# Worked example: minimum optical phonon frequency, elastic constant C44 and band gap of crystals that contain phosphorus

For this exercise we take 12 crystals that contain phosphorus and tabulate their minimum optical phonon frequency, elastic constant C44 and band gap. Every value was calculated with PBE+D3(BJ), using VASP.

\begin{tabular}{lrrr}
\hline
crystal & min. optical phonon at Γ (cm⁻¹) & C44 (GPa) & band gap (eV) \\
\hline
WMoP2Cl2 (P-6m2) & 35.6 & 28.17 & 0.0 \\
WPBr (R3m) & 153.4 & 37.35 & 0.0 \\
Fe2PBr (P4mm) & 115.9 & 16.72 & 0.0 \\
AsPTe2Se (R3m) & 60.0 & 28.28 & 0.3 \\
CuAsPCl (P3m1) & 50.0 & 13.59 & 0.3 \\
TiPI (P3m1) & 115.0 & 18.00 & 0.6 \\
Al2PBr (R3m) & 49.3 & 6.13 & 0.7 \\
InP (wurtzite) & 50.6 & 25.47 & 0.7 \\
In2PBr (R3m) & 19.9 & 4.06 & 1.2 \\
Ga2PBr (R3m) & 39.8 & 5.41 & 1.2 \\
HfPI (P3m1) & 80.8 & 14.55 & 1.5 \\
LuTlPI (R3m) & 47.6 & 9.01 & 1.6 \\
\hline
\end{tabular}

The elastic constant C44 and the band gap broadly move in opposite directions: the crystals with a higher elastic constant C44 are, for the most part, those with a smaller band gap. Compare InP with CuAsPCl: InP has the higher elastic constant C44, 25.47 GPa as against 13.59 GPa, and yet its band gap (0.7 eV) is larger than that of CuAsPCl (0.3 eV). The elastic constant C44 is highest for WPBr (37.35 GPa) and lowest for In2PBr (4.06 GPa). A tidy trend appears in Al2PBr 6.13 GPa, Ga2PBr 5.41 GPa, In2PBr 4.06 GPa, where the elastic constant C44 goes down with each step down the group.